The table below lists the densities of states near the Fermi level of 8 crystals that contain cobalt, as I calculated them with RPBE in SIESTA 5.4.2. Before the calculations, the crystal structures had been relaxed with PBEsol. Unlike the other columns, the mean atomic mass comes from the formula, not from the calculations.

| crystal | structure | DOS within 0.2 eV of the Fermi level (states/eV per atom) | mean atomic mass (u) |
|---|---|---|---|
| CoNi2Si6 | P-3m1 | 0.18 | 38.31 |
| CoSi2 | fluorite | 0.34 | 38.37 |
| ZrHfCo4Si4 | C2/m | 0.51 | 61.78 |
| Al2CoRu | P4/mmm | 0.55 | 53.49 |
| MgCo3O4 | P3m1 | 0.57 | 33.14 |
| HfCoNiSi2 | I-4m2 | 0.59 | 70.46 |
| Co2Ni2Ag | R-3m | 1.22 | 68.62 |
| CoIr | C2/m | 1.27 | 125.58 |

In this table the highest density of states near the Fermi level belongs to CoIr, with 1.27 states/eV per atom, and the lowest density of states near the Fermi level to CoNi2Si6, with 0.18 states/eV per atom. The density of states near the Fermi level tends to grow with the mean atomic mass, with some exceptions.

I note CoSi2 and MgCo3O4 as one departure from the rule. The mean atomic mass of CoSi2 (38.37 u) is higher than that of MgCo3O4 (33.14 u), and still its density of states near the Fermi level, 0.34 states/eV per atom, is lower than 0.57 states/eV per atom. I split the table into the 4 crystals that contain silicon and the others. The mean density of states near the Fermi level is 0.41 states/eV per atom for the first group and 0.90 states/eV per atom for the second.